This table lists 16 crystals that contain tin together with their mean nearest-neighbour distance and density of states near the Fermi level, each computed with optB88-vdW as implemented in VASP 6.6.1.

```
crystal	structure	mean nearest-neighbour distance (Å)	DOS within 0.2 eV of the Fermi level (states/eV per atom)
ZnSnB4	Pmmm	2.064	0.253
Si3Ge2SnC2	Pm	2.110	0.275
Ge2Sn5C3	P3m1	2.391	0.245
SnSO	P4/nmm	2.416	0.508
NbSnS4	P-6m2	2.566	0.672
Ni3Sn	Fm-3m	2.568	0.712
MnFeCoSn	F-43m	2.577	0.829
Sn2NCl	R-3m	2.659	0.199
AgAuPd2Sn	P3m1	2.715	0.439
SnSeS	P6_3mc	2.744	0.432
LiPd2Sn	Heusler	2.747	0.408
AuPd2SnSb	P3m1	2.749	0.424
LiPt2Sn	Heusler	2.755	0.454
CuPd2Sn	P4/mmm	2.796	0.434
CuAuSn8	C222	2.828	0.457
LiAg2Sn	Heusler	2.890	0.241
```

LiAg2Sn shows the largest mean nearest-neighbour distance of the set (2.890 Å). At the other end lies ZnSnB4, with 2.064 Å. Within this set, the density of states near the Fermi level shows no evident dependence on the mean nearest-neighbour distance. Ge2Sn5C3 and SnSO have nearly the same mean nearest-neighbour distance (2.391 Å and 2.416 Å) but clearly different values of the density of states near the Fermi level (0.245 states/eV per atom and 0.508 states/eV per atom). Calculations of this kind do not establish whether all of these crystals can be synthesised, and some exist only on paper.